Crystals of space group I-42m: lattice parameter c, band gap and volume per atom

Below are the lattice parameter c, band gap and volume per atom of 11 crystals of space group I-42m. The calculations used vdW-DF3-opt2 as implemented in Quantum ESPRESSO 7.5.

```
crystal	c (Å)	band gap (eV)	volume per atom (Å³)
AlAgHg2Se4	11.71	0.0	26.9
CdAu2SnS4	11.55	0.0	24.3
Al3Co4SiGe4	11.02	0.0	14.4
Cu2HgSnS4	10.97	0.0	21.5
CdAg2SnTe4	12.91	0.0	33.5
Ba6AlGaO10	11.78	0.0	17.1
BeAg2PbS4	11.72	0.0	21.7
BeAg2SnS4	12.14	0.2	20.9
GaCd2AgSe4	11.65	0.3	26.6
BeAg2GeS4	12.22	0.6	19.5
Zn2GaAgS4	10.68	1.3	20.5
```

The lattice parameter c is largest for CdAg2SnTe4, at 12.91 Å, and smallest for Zn2GaAgS4, at 10.68 Å. In this table the lattice parameter c and the volume per atom show no clear relation. AlAgHg2Se4 and Ba6AlGaO10 share almost the same lattice parameter c (11.71 Å and 11.78 Å). The volume per atom still differs clearly, 26.9 Å³ for AlAgHg2Se4 against 17.1 Å³ for Ba6AlGaO10.